This table covers 13 crystals of space group P4mm. It gives their lattice parameters a, calculated with PBE+U. The program was VASP. The mean atomic mass is not a calculated result. It follows from the formula.

| crystal | mean atomic mass (u) | a (Å) |
|---|---|---|
| PrEuGa7Co | 84.0 | 4.298 |
| CaTiO3 | 27.2 | 3.891 |
| ZrMnPb2O6 | 65.7 | 5.640 |
| SrTiO3 | 36.7 | 3.961 |
| La3ScMn2O8 | 50.0 | 4.055 |
| HfMnPb2O6 | 74.4 | 5.636 |
| Sr2LuV3O8 | 45.1 | 3.912 |
| Ca3NdMn2O8 | 35.9 | 3.847 |
| HfTiPb2O6 | 73.7 | 5.726 |
| NaCo2BiO6 | 44.6 | 5.186 |
| La3YMn2O8 | 53.1 | 4.110 |
| Na2NiCuF6 | 28.2 | 4.004 |
| SrEu3Br4F4 | 78.3 | 4.247 |

The lattice parameter a and the mean atomic mass tend to rise together. A larger lattice parameter a usually comes with a higher mean atomic mass. Not every pair fits. For ZrMnPb2O6 the lattice parameter a is 5.640 Å and the mean atomic mass is 65.7 u. For PrEuGa7Co they are 4.298 Å and 84.0 u. The mean atomic mass of ZrMnPb2O6 is lower, although its lattice parameter a is larger. NaCo2BiO6 and La3YMn2O8 form a further exception. With 5.186 Å, NaCo2BiO6 has a larger lattice parameter a than La3YMn2O8 with 4.110 Å. But the mean atomic mass of NaCo2BiO6 is lower: 44.6 u for NaCo2BiO6, 53.1 u for La3YMn2O8. Crystals that contain lead: 3 entries, mean lattice parameter a 5.667 Å. All others: mean lattice parameter a 4.151 Å. Of all entries, HfTiPb2O6 has the largest lattice parameter a: 5.726 Å. At the other end is Ca3NdMn2O8, with 3.847 Å.